The table below lists the gap between filled and empty levels and defect formation energy of 7 point defects in crystals that contain silicon, all calculated with PBE in Quantum ESPRESSO.

| crystal | crystal structure | defect | gap between filled and empty levels (eV) | defect formation energy (eV) |
|---|---|---|---|---|
| SiC | P6_3mc | Si interstitial, cell of 49 atoms | 0.00 | 9.7 |
| Si2GeN4 | I-42d | H interstitial, cell of 29 atoms | 0.00 | 2.3 |
| Si11Ge | Pmm2 | Si vacancy (site 3 of 7), cell of 23 atoms | 0.00 | 3.5 |
| Si3Ge | P2_1/m | Si interstitial, cell of 33 atoms | 0.00 | 3.1 |
| Si | R-3 | C interstitial, cell of 33 atoms | 0.00 | 2.3 |
| Si3Sn | P3m1 | Si-on-Sn antisite, cell of 36 atoms | 0.12 | -0.7 |
| Si3GeSn2N8 | C2 | Ge-on-Sn antisite, cell of 28 atoms | 1.61 | -0.7 |

A larger gap between filled and empty levels usually goes together with a lower defect formation energy in this table.

All defects considered here are neutral. Their energies are given for atoms exchanged with the pure elements.